For 15 films that contain tantalum, we calculate the band gap and ionisation energy with r2SCAN, running the calculations in VASP, and collect the results in the table below.

```
crystal,crystal structure,film,band gap (eV),ionisation energy (eV)
TaAs(100),I4_1md,3.5 Å,0.2,4.99
TaRhO4(110),I4_1md,7.1 Å,0.7,6.85
TaAgS3(110),Cmcm,9.7 Å,0.5,5.58
ScTaO4(010),P-1,5.1 Å,3.1,4.03
TaNbO5(010),P2_1/m,9.6 Å,2.5,6.45
LaTaSiGeO8(100),I-4m2,10.4 Å,3.0,7.15
TaAlO4(110),I4_1md,4.6 Å,4.4,8.33
Ta2O5(010),Cmmm,19.5 Å,1.4,5.87
TaNO(001),P2_1/c,5.2 Å,2.2,6.69
Zr2TaSiC4(11-20),P3m1,6.8 Å,0.2,3.40
Mg2TaN3(010),C2/m,13.9 Å,0.5,4.64
Sc2TaNbO8(001),Immm,3.4 Å,2.6,6.65
Ta2ZnO6(100),P4_2/mnm,9.5 Å,3.7,7.98
LiTaO2(11-20),P6_3/mmc,7.2 Å,0.3,3.11
TaVO5(010),P2_1/m,7.4 Å,1.9,6.93
```

The highest ionisation energy belongs to TaAlO4(110) (8.33 eV) and the lowest to LiTaO2(11-20) (3.11 eV). Crystals with a higher ionisation energy mostly have a larger band gap as well. The trend does not hold for TaRhO4(110) and ScTaO4(010). The ionisation energy of TaRhO4(110) (6.85 eV) exceeds that of ScTaO4(010) (4.03 eV), while the band gap of TaRhO4(110) (0.7 eV) is smaller than the 3.1 eV of ScTaO4(010).